Computed degree of spin polarisation near the Fermi level and net spin moment per atom of selected crystals that contain gold

Using GPAW at the PBEsol level, we calculated the degree of spin polarisation near the Fermi level and net spin moment per atom of 6 crystals that contain gold. The values are listed below. The mean atomic mass is determined by the formula and does not depend on the calculations.

| crystal | mean atomic mass (u) | degree of spin polarisation (%) | net moment per atom (μB) |
|---|---|---|---|
| In3Ni4Au (P-6m2) | 97.03 | 55.1 | 0.22 |
| Co3Au3Sn2 (Pmm2) | 125.64 | 62.1 | 0.52 |
| MnZn2Au (P4/mmm) | 95.67 | 36.8 | 0.65 |
| MnAu4 (I4/m) | 168.56 | 4.1 | 0.81 |
| Mn2CoAuGe2 (P-6m2) | 85.17 | 14.5 | 1.06 |
| MnAu3 (Cmmm) | 161.46 | 29.5 | 1.06 |

The highest degree of spin polarisation near the Fermi level here is that of Co3Au3Sn2, 62.1 %, and the lowest is found for MnAu4, 4.1 %. The net spin moment per atom and the degree of spin polarisation near the Fermi level broadly move in opposite directions. A crystal with a larger net spin moment per atom will usually have a lower degree of spin polarisation near the Fermi level, though not always. Compare MnAu3 with MnAu4: MnAu3 has the larger net spin moment per atom (1.06 μB against 0.81 μB) but the higher degree of spin polarisation near the Fermi level (29.5 % against 4.1 %).